**Table of Fermi velocity, Young's modulus and Poisson's ratio: crystals that contain lanthanum**

Values: Fermi velocity, Young's modulus and Poisson's ratio of 6 crystals that contain lanthanum, obtained from PBE calculations run in CP2K.

```
crystal   structure  mean Fermi velocity (×10⁵ m/s)  Young's modulus (GPa)  Poisson's ratio
La3Sn    Cu3Au type                             3.6                     56           0.2782
LaYMgOs       F-43m                             4.6                     50           0.3869
LaH2       fluorite                             5.4                     87           0.2868
LaBi      rock salt                             6.2                     69           0.2635
LaC2         I4/mmm                             8.2                     89           0.3448
LaS       rock salt                             8.3                     97           0.3052
```

Sorting by Poisson's ratio gives no clear order in Fermi velocity. Of all entries, LaYMgOs has the highest Poisson's ratio, at 0.3869, while LaBi has the lowest, at 0.2635.